### Calculated values of volume per atom and density for crystals that contain molybdenum

Using Quantum ESPRESSO with rev-vdW-DF2, I obtained the volume per atom and density of 18 crystals that contain molybdenum, listed in the table below. I derived the mean atomic mass from the chemical formula, not from the calculations.

```
crystal      structure  volume per atom (Å³)  density (g/cm³)  mean atomic mass (u)
TiMo3Se8         P-6m2                20.785            6.441                    81
WMoSe6            Amm2                24.567            6.367                    94
NbMo2Te4Se2       P3m1                25.034            7.025                   106
Mo2Te3S          P-6m2                23.485            7.150                   101
TiReMo2S8        P-6m2                18.104            5.216                    57
NbW2MoSe8         Pmm2                20.888            7.872                    99
Mo2Te2SeS        P-6m2                22.194            6.960                    93
WMoTe3Se         P-3m1                24.317            8.440                   124
TiMoTe4           C2/m                26.185            6.915                   109
ReW2MoS8          Pmm2                17.915            7.001                    76
W3MoTe2Se6       P-6m2                21.858            8.714                   115
ReMoP2I2        Pmc2_1                22.052            7.504                   100
MoCl2O2         Pmc2_1                24.068            2.744                    40
MoSnTe4          P-6m2                28.317            7.086                   121
TiMo4Te6Se4       P3m1                23.596            7.099                   101
Nb2WMoS8          Pmm2                18.328            5.452                    60
ReMoSn2S8         P3m1                20.142            5.332                    65
W2MoSnS8         P-6m2                19.041            6.096                    70
```

Of the crystals in the table, MoSnTe4 has the largest volume per atom (28.317 Å³) and ReW2MoS8 the smallest (17.915 Å³). Looking at the volumes per atom and mean atomic masses together, a larger volume per atom is mostly accompanied by a higher mean atomic mass.

This does not hold for WMoSe6 and W3MoTe2Se6. Although the volume per atom of WMoSe6 is larger (24.567 Å³ compared with 21.858 Å³), its mean atomic mass of 94 u is lower than the 115 u of W3MoTe2Se6. WMoTe3Se and MoCl2O2 have nearly the same volume per atom (24.317 Å³ and 24.068 Å³), but clearly different mean atomic masses (124 u and 40 u). Separating the 7 crystals that contain sulfur from the rest gives mean volumes per atom of 19.887 Å³ and 23.788 Å³, respectively.